Volume per atom and band gap across crystals of four elements

What follows is a table of 7 crystals of four elements. The volume per atom and band gap in it were calculated at the PBE level with Quantum ESPRESSO. Keep in mind that the mean atomic mass comes from the formula, not from the calculations.

| crystal | volume per atom (Å³) | band gap (eV) | mean atomic mass (u) |
|---|---|---|---|
| Ca2Ti2SO5 (Amm2) | 14.312 | 1.933 | 28.8 |
| Ca2ZrSnO6 (Amm2) | 14.918 | 2.872 | 38.6 |
| ZrTiGe2S8 (Immm) | 20.884 | 0.000 | 45.1 |
| Zn2GeSbP (P4mm) | 22.490 | 0.000 | 71.2 |
| Mg2Zn2Te3Se (Pmm2) | 30.175 | 1.267 | 80.1 |
| HgGeBiAs (R3m) | 31.658 | 0.000 | 139.3 |
| TlBiTeSe (C2/m) | 33.245 | 0.386 | 155.0 |

Ranking by mean atomic mass or by volume per atom gives the same sequence, without a single swap. The largest volume per atom in the table belongs to TlBiTeSe (33.245 Å³). The smallest belongs to Ca2Ti2SO5 (14.312 Å³).

Expect the PBE band gaps to be somewhat smaller than measured ones.